# Minimum optical phonon frequency, volume per atom and maximum zone-centre phonon frequency without LO shift of crystals that contain iron

Here we list 15 crystals that contain iron together with their minimum optical phonon frequency, volume per atom and maximum zone-centre phonon frequency without LO shift. The values are results of MACE-MPA-0 calculations that we run in MACE.

```
crystal     structure  min. optical phonon at Γ (cm⁻¹)  volume per atom (Å³)  max. phonon at Γ, no LO shift (cm⁻¹)
FeCoB2           Imma                            170.7                   7.8                                791.75
Fe3NiB4          Imm2                            166.9                   7.8                                708.13
FeCoB            Pbcm                            141.3                   8.8                                534.78
FeMoB           P-62m                            134.8                  10.2                                503.52
FeNi2TeO6          R3                            146.4                  11.1                                654.22
MnFe2Ni9        P-3m1                            127.2                  11.2                                284.85
MnFeNi2          C2/m                            111.3                  11.4                                251.38
TiFeCoNi         Pmm2                            140.6                  12.3                                265.98
Fe2Ge3          P-4c2                            -27.1                  13.6                                293.67
MnGa2FeF10       C2/m                             40.5                  13.6                                596.60
Fe3Pt2           Immm                             75.2                  13.7                                200.98
FeRu7           Fm-3m                             71.9                  13.7                                135.10
Fe2PdIr        P4/mmm                             83.2                  13.8                                230.67
Ti2FeRu        P4/mmm                            155.4                  13.8                                327.53
Fe2NiPt5       I4/mmm                             64.7                  14.4                                224.31
```

- Averaging the volume per atom gives 8.7 Å³ over the 4 crystals that contain boron and 13.0 Å³ over the others.
- In most cases, a higher maximum zone-centre phonon frequency without LO shift goes together with a smaller volume per atom.
- One departure is seen for Ti2FeRu, whose maximum zone-centre phonon frequency without LO shift of 327.53 cm⁻¹ is higher than the 251.38 cm⁻¹ of MnFeNi2, while its volume per atom of 13.8 Å³ is larger than the 11.4 Å³ of MnFeNi2.

The table reports imaginary phonon frequencies with a minus sign, so a negative entry tells us that this form of the structure is not stable.